**Crystals of space group Pm: formation energy, mean nearest-neighbour distance and density**

Below are 18 crystals of space group Pm with their formation energy, mean nearest-neighbour distance and density. I computed every value in VASP 6.6.1 at the rev-vdW-DF2 level.

| crystal | formation energy (eV/atom) | mean nearest-neighbour distance (Å) | density (g/cm³) |
|---|---|---|---|
| W2Mo2Te6SeS | -0.2982 | 2.607 | 8.3 |
| NbW3Se7S | -0.5656 | 2.552 | 8.2 |
| Pb4TeSeS2 | -0.5320 | 2.945 | 7.7 |
| ZrWMo2Te6Se2 | -0.3856 | 2.673 | 7.6 |
| WMo3Se8 | -0.5461 | 2.550 | 7.3 |
| WMo3Te5S3 | -0.4741 | 2.542 | 7.3 |
| NbW3Se2S6 | -0.7898 | 2.453 | 7.2 |
| Hf2TeSeS2 | -1.3945 | 2.618 | 7.0 |
| ReMo3Te3S5 | -0.5435 | 2.489 | 6.8 |
| Mo2TeSe2S | -0.6418 | 2.530 | 6.7 |
| CdSn5O6 | -1.3535 | 2.186 | 6.2 |
| MoSn3Te2Se6 | -0.2190 | 2.696 | 6.2 |
| Ge2Sb4Te7Se | -0.1307 | 2.970 | 6.2 |
| Sc3Ge2BiTe8 | -0.6932 | 2.885 | 6.0 |
| TiSn3Se7S | -0.5319 | 2.638 | 5.5 |
| MnGe3Se3S | -0.2716 | 2.617 | 5.3 |
| WSiAs2O8 | -1.8222 | 1.740 | 4.6 |
| AlB5N6 | -1.1834 | 1.468 | 2.5 |

The density is highest for W2Mo2Te6SeS, at 8.3 g/cm³, and lowest for AlB5N6, at 2.5 g/cm³. Knowing the density of a crystal in this table tells little about its formation energy.